Below are longitudinal speed of sound and mean nearest-neighbour distance of 14 crystals that contain nickel, calculated with LDA using CP2K.

```
crystal,structure,longitudinal speed of sound (km/s),mean nearest-neighbour distance (Å)
Ni3Ge,Cu3Au type,6.28,2.465
NiSe,rock salt,5.00,2.427
NiSi2,fluorite,6.97,2.311
AlNi,CsCl type,6.88,2.445
InNiSb,half-Heusler,4.26,2.659
TiNiSi,half-Heusler,7.73,2.364
NiGe2,fluorite,4.78,2.427
LaNi2Cu3,Cmmm,5.02,2.495
Al2Ni,antifluorite,6.89,2.406
ZrNi3,Cu3Au type,5.92,2.585
TiNiGe,half-Heusler,6.57,2.394
InNi,CsCl type,4.67,2.662
Ni3Si,Cu3Au type,7.16,2.424
Ni3Sn2Bi2,Cm,3.94,2.592
```

Of all entries, TiNiSi has the highest longitudinal speed of sound (7.73 km/s) and Ni3Sn2Bi2 the lowest (3.94 km/s). On the whole, longitudinal speed of sound runs against mean nearest-neighbour distance: where the mean nearest-neighbour distance is larger, the longitudinal speed of sound tends to be lower. ZrNi3 and NiGe2 go against this: ZrNi3 has the larger mean nearest-neighbour distance of the two (2.585 Å against 2.427 Å), yet its longitudinal speed of sound is higher, 5.92 km/s against 4.78 km/s.